# In-plane Young's modulus and mean nearest-neighbour distance of sheets that contain gallium from calculation

The in-plane Young's modulus and mean nearest-neighbour distance shown in the table for 14 sheets that contain gallium are not measured but computed, using PET-OMAD-S as implemented in UPET.

<table>
<tr><th>crystal</th><th>in-plane Young's modulus (N/m)</th><th>mean nearest-neighbour distance (Å)</th></tr>
<tr><td>GaInTeSe</td><td>44.33</td><td>2.62</td></tr>
<tr><td>GaInTe2</td><td>45.05</td><td>2.68</td></tr>
<tr><td>GaIn3Te2SeS</td><td>45.23</td><td>2.58</td></tr>
<tr><td>Ga3In3Te3Se2S</td><td>45.25</td><td>2.58</td></tr>
<tr><td>GaInSe2</td><td>52.92</td><td>2.55</td></tr>
<tr><td>GaTlSeS</td><td>53.10</td><td>2.53</td></tr>
<tr><td>Ga3In3TeSe2S3</td><td>55.92</td><td>2.51</td></tr>
<tr><td>Ga2TeS</td><td>57.43</td><td>2.46</td></tr>
<tr><td>Ga2TeSe</td><td>59.54</td><td>2.50</td></tr>
<tr><td>Ga4Te2SeS</td><td>59.74</td><td>2.46</td></tr>
<tr><td>Ga6Te2Se3S</td><td>62.06</td><td>2.44</td></tr>
<tr><td>Ga2SeS</td><td>70.70</td><td>2.40</td></tr>
<tr><td>Ga2TeSe2</td><td>85.17</td><td>2.61</td></tr>
<tr><td>GaN</td><td>105.34</td><td>1.84</td></tr>
</table>

On the whole, the in-plane Young's modulus and the mean nearest-neighbour distance move in opposite directions: where the in-plane Young's modulus is higher, the mean nearest-neighbour distance is mostly smaller, with some exceptions. Ga2TeSe2 and Ga3In3TeSe2S3 run against this tendency. Ga2TeSe2 has the higher in-plane Young's modulus (85.17 N/m against 55.92 N/m), while its mean nearest-neighbour distance of 2.61 Å is larger than the 2.51 Å of Ga3In3TeSe2S3. GaInTe2 stands out with a mean nearest-neighbour distance of 2.68 Å, the largest in the table, while the mean nearest-neighbour distance of GaN, at 1.84 Å, is the smallest.